Listed below are 18 crystals that contain silicon with their maximum atomic spin moment, mean nearest-neighbour distance and density. All values were calculated with LDA in VASP 6.6.1.

| crystal | structure | max. spin moment of an atom (μB) | mean nearest-neighbour distance (Å) | density (g/cm³) |
|---|---|---|---|---|
| TiSi2 | fluorite | 0.00 | 2.5276 | 3.474 |
| Co2Si | antifluorite | 0.13 | 2.2392 | 7.010 |
| Co3RuSi3Ge | R3 | 0.18 | 2.3155 | 7.927 |
| Co2SiGe | P4/mmm | 0.35 | 2.4209 | 8.313 |
| VCo2Si | Heusler | 0.73 | 2.4034 | 7.648 |
| CoAu6Si | P4/mmm | 1.43 | 2.7727 | 16.762 |
| CoPd6Si | P4/mmm | 1.95 | 2.6592 | 11.152 |
| Fe2Ni4SiGe | P4/mmm | 2.09 | 2.4441 | 8.737 |
| Fe3Co3Si2 | R3m | 2.48 | 2.3657 | 8.047 |
| Fe2Pd4SiGe | P4/mmm | 2.52 | 2.6163 | 10.113 |
| Mn2CoIrSi2 | Pmc2_1 | 2.61 | 2.3003 | 9.652 |
| Mn2Co4SiSb | R-3m | 2.88 | 2.3487 | 8.953 |
| Mn3Pd3Si2Ge | P-6 | 2.98 | 2.4401 | 8.422 |
| Mn3Pd3SiGe2 | P-62m | 3.04 | 2.4600 | 8.873 |
| MnSiSb2 | P3m1 | 3.10 | 2.5576 | 5.350 |
| FePd6Si | P4/mmm | 3.15 | 2.6667 | 11.004 |
| Fe2SiO4 | I-42m | 3.48 | 1.7321 | 4.295 |
| Mn2SiO4 | I-42m | 4.38 | 1.7450 | 3.693 |

The largest maximum atomic spin moment in the table is found for Mn2SiO4 (4.38 μB), and the smallest for TiSi2 (0.00 μB). No clear tendency is found when the maximum atomic spin moment is compared with the mean nearest-neighbour distance in this set. LDA usually gives volumes slightly smaller than measured, and so densities that are slightly too high.